# Calculated maximum atomic spin moment and mean nearest-neighbour distance for films with (110) faces

Each row is one of 10 films with (110) faces. The columns give the maximum atomic spin moment and mean nearest-neighbour distance. These are calculated values, obtained with PBEsol in GPAW.

| crystal | crystal structure | film | max. spin moment of an atom (μB) | mean nearest-neighbour distance (Å) |
|---|---|---|---|---|
| Cs2NaFeF6(110) | Fm-3m | 9.2 Å | 4.1 | 2.185 |
| MnTe(110) | – | 10 Å, Mn at the surface | 4.0 | 2.719 |
| Ti2Fe3Co5(110) | – | 10 Å, Ti at the surface | 2.7 | 2.398 |
| FeCoB(110) | Fmmm | 5.3 Å | 2.7 | 2.037 |
| Co4AgPd(110) | – | 7 Å, Ag at the surface | 1.9 | 2.400 |
| CoCu3(110) | P4/mmm | 3.5 Å | 1.8 | 2.390 |
| VNiSi(110) | half-Heusler | 3.8 Å | 0.9 | 2.253 |
| V2MnCo(110) | P4/mmm | 8.1 Å | 0.8 | 2.381 |
| Ni(110) | fcc | 7.3 Å | 0.8 | 2.367 |
| TiCo(110) | CsCl type | 6.2 Å | 0.2 | 2.467 |

Among these crystals, the maximum atomic spin moment of Cs2NaFeF6(110) is largest, at 4.1 μB. The maximum atomic spin moment of TiCo(110) is smallest, at 0.2 μB. The mean nearest-neighbour distance does not follow the maximum atomic spin moment in any clear way in these data.